## Calculated maximum atomic spin moments of crystals that contain chromium

For 14 crystals that contain chromium, I calculated the maximum atomic spin moments with r2SCAN as implemented in GPAW. The results are collected in the following table. All calculations used structures that had previously been relaxed with PBEsol. The mean atomic mass follows from the formula alone and is not a result of the calculations.

```json
[
  {"crystal": "LaCrGe3", "structure": "P6_3/mmc", "mean atomic mass (u)": 81.76, "max. spin moment of an atom (μB)": 1.9},
  {"crystal": "YCrGe3", "structure": "P6_3/mmc", "mean atomic mass (u)": 71.76, "max. spin moment of an atom (μB)": 2.0},
  {"crystal": "CrO2", "structure": "P4_2/mnm", "mean atomic mass (u)": 28.00, "max. spin moment of an atom (μB)": 2.1},
  {"crystal": "NbCrO4", "structure": "Cmmm", "mean atomic mass (u)": 34.82, "max. spin moment of an atom (μB)": 2.7},
  {"crystal": "MgCr2O4", "structure": "I4_1/amd", "mean atomic mass (u)": 27.47, "max. spin moment of an atom (μB)": 2.7},
  {"crystal": "CrGaFeCo", "structure": "F-43m", "mean atomic mass (u)": 59.12, "max. spin moment of an atom (μB)": 2.7},
  {"crystal": "HfCrAgS4", "structure": "P2/m", "mean atomic mass (u)": 66.66, "max. spin moment of an atom (μB)": 2.8},
  {"crystal": "ZnCrFeCo", "structure": "F-43m", "mean atomic mass (u)": 58.04, "max. spin moment of an atom (μB)": 2.9},
  {"crystal": "CrFeCoCu", "structure": "F-43m", "mean atomic mass (u)": 57.58, "max. spin moment of an atom (μB)": 3.0},
  {"crystal": "Cr2SbTe", "structure": "P-6m2", "mean atomic mass (u)": 88.34, "max. spin moment of an atom (μB)": 3.2},
  {"crystal": "ZnCr4FeS8", "structure": "F-43m", "mean atomic mass (u)": 41.83, "max. spin moment of an atom (μB)": 3.3},
  {"crystal": "ZnCrTe2", "structure": "R-3m", "mean atomic mass (u)": 93.14, "max. spin moment of an atom (μB)": 3.3},
  {"crystal": "KCr2TlF6", "structure": "Fm-3m", "mean atomic mass (u)": 46.15, "max. spin moment of an atom (μB)": 3.6},
  {"crystal": "MnCr4FeS8", "structure": "F-43m", "mean atomic mass (u)": 41.09, "max. spin moment of an atom (μB)": 4.1}
]
```

The mean atomic mass and the maximum atomic spin moment do not appear to be related in any clear way here. Of the crystals in the table, MnCr4FeS8 has the largest maximum atomic spin moment (4.1 μB) and LaCrGe3 the smallest (1.9 μB).